Computed distance to the site's neighbours, change in volume per atom and substitution energy of ruthenium-doped crystals

The calculations covered 9 ruthenium-doped crystals. They were done in MACE with MACE-MPA-0. The table records the distance to the site's neighbours, change in volume per atom and substitution energy for each.

<table>
<tr><th>crystal</th><th>crystal structure</th><th>defect</th><th>mean distance to neighbours (Å)</th><th>change in volume (%)</th><th>substitution energy (eV)</th></tr>
<tr><td>Ag</td><td>fcc</td><td>Ru-doped, cell of 27 atoms</td><td>2.91</td><td>−1.03</td><td>2.0</td></tr>
<tr><td>Os</td><td>hcp</td><td>Ru-doped, cell of 36 atoms</td><td>2.72</td><td>−0.02</td><td>0.0</td></tr>
<tr><td>Co</td><td>fcc</td><td>Ru-doped, cell of 27 atoms</td><td>2.53</td><td>1.37</td><td>0.7</td></tr>
<tr><td>CoNiSi4</td><td>R-3m</td><td>Ru-doped, cell of 24 atoms</td><td>2.41</td><td>2.20</td><td>0.7</td></tr>
<tr><td>Cu2ZnSnS4</td><td>I-42m</td><td>Ru-doped, cell of 40 atoms</td><td>2.29</td><td>−0.48</td><td>2.1</td></tr>
<tr><td>VMoN2</td><td>P-6m2</td><td>Ru-doped, cell of 32 atoms</td><td>2.16</td><td>−0.46</td><td>1.6</td></tr>
<tr><td>Al2O3</td><td>R-3c</td><td>Ru-doped, cell of 70 atoms</td><td>2.03</td><td>0.98</td><td>6.6</td></tr>
<tr><td>K2BiSbO6</td><td>R3</td><td>Ru-doped, cell of 40 atoms</td><td>1.96</td><td>−0.36</td><td>2.1</td></tr>
<tr><td>KNbO3</td><td>R3m</td><td>Ru-doped, cell of 35 atoms</td><td>1.92</td><td>−1.95</td><td>6.6</td></tr>
</table>

The mean substitution energy was 5.1 eV for the 3 crystals that contain oxygen. It was 1.2 eV for all other crystals. We saw a tendency in the table. Where the distance to the site's neighbours was larger, the substitution energy was mostly lower. The tendency failed for Ru-doped Ag and Ru-doped CoNiSi4. Ru-doped Ag had a larger distance to the site's neighbours (2.91 Å against 2.41 Å). But its substitution energy of 2.0 eV was higher than the 0.7 eV of Ru-doped CoNiSi4.

The defects were neutral. Their energies were taken for atoms exchanged with the pure elements.